Density of states near the Fermi level and mean nearest-neighbour distance for a set of films with (111) faces

This table gives calculated values of density of states near the Fermi level and mean nearest-neighbour distance for 12 films with (111) faces. The calculations were done with r2SCAN in GPAW.

```
crystal     crystal structure                    film  DOS within 0.2 eV of the Fermi level (states/eV per atom)  mean nearest-neighbour distance (Å)
Sc(111)                     –  8 Å, Sc at the surface                                                      2.092                                3.253
Ga2Au(111)       antifluorite                  14.0 Å                                                      0.376                                2.629
LuGa3(111)         Cu3Au type                  12.0 Å                                                      0.321                                2.874
Ge2Sn(111)                  –  8 Å, Ge at the surface                                                      0.338                                2.952
Al2Au(111)       antifluorite                   3.5 Å                                                      0.366                                2.515
Al(111)                   fcc                  14.0 Å                                                      0.424                                2.825
V7W2(111)                   –   8 Å, W at the surface                                                      1.049                                2.467
CuAg(111)                   –  9 Å, Cu at the surface                                                      0.297                                2.670
ScTi2(111)                  –  8 Å, Ti at the surface                                                      1.155                                3.113
Ba(111)                   fcc                   3.6 Å                                                      4.638                                4.576
V(111)                      –   8 Å, V at the surface                                                      1.587                                2.439
Ag(111)                     –  9 Å, Ag at the surface                                                      0.296                                2.864
```

The largest mean nearest-neighbour distance in this table is that of Ba(111), 4.576 Å, while the smallest is that of V(111), 2.439 Å. In this table, the mean nearest-neighbour distance and the density of states near the Fermi level show no clear relation to each other.